# The minimum direct gaps of crystals that contain zinc

For 19 crystals that contain zinc, the minimum direct gaps were calculated with LDA, using GPAW. The results are collected in the table that follows. Relaxation of the crystal structures preceded these calculations and was carried out with PBEsol. The column for mean atomic mass stands apart from the others, since it is obtained from the formula alone.

| crystal | structure | minimum direct gap (eV) | mean atomic mass (u) |
|---|---|---|---|
| ZnBeO2 | I-42d | 2.8 | 26.60 |
| ZnCdC4S4N4 | I-4 | 3.5 | 29.29 |
| MgZnO2 | P4mm | 2.9 | 30.42 |
| Na3LiZn2S4 | Imm2 | 1.5 | 33.49 |
| MgZn2O3 | P6_3mc | 1.3 | 33.84 |
| ZnBeS2 | P6_3mc | 3.1 | 34.63 |
| ZnBe3Se2S2 | P3m1 | 3.1 | 39.31 |
| MgZnCdO3 | P3m1 | 1.1 | 41.68 |
| Zn2GaAgO4 | P2/m | 0.9 | 46.54 |
| ZnBeSe2 | P3m1 | 2.1 | 58.08 |
| ZnSnP2 | I-42d | 0.7 | 61.51 |
| MgZnSe2 | P3m1 | 1.5 | 61.91 |
| Zn6Cd2Se3S5 | P3m1 | 0.6 | 63.39 |
| Zn6TeSe3S2 | Cm | 1.0 | 68.41 |
| KLiZnTe2 | I-4m2 | 1.5 | 73.32 |
| MgZnTe2 | Pmn2_1 | 1.5 | 86.22 |
| Zn3HgSe4 | Pm | 0.3 | 89.08 |
| MgZn2Cd3Te6 | P3m1 | 0.7 | 104.82 |
| MgZn3Hg2Te6 | Cm | 0.3 | 115.60 |

Crystals with a larger minimum direct gap tend, on the whole, to have a lower mean atomic mass. The tendency does not hold everywhere. For KLiZnTe2, the minimum direct gap is 1.5 eV, above the 0.9 eV of Zn2GaAgO4, but the mean atomic mass of KLiZnTe2, 73.32 u, is higher than that of Zn2GaAgO4, 46.54 u.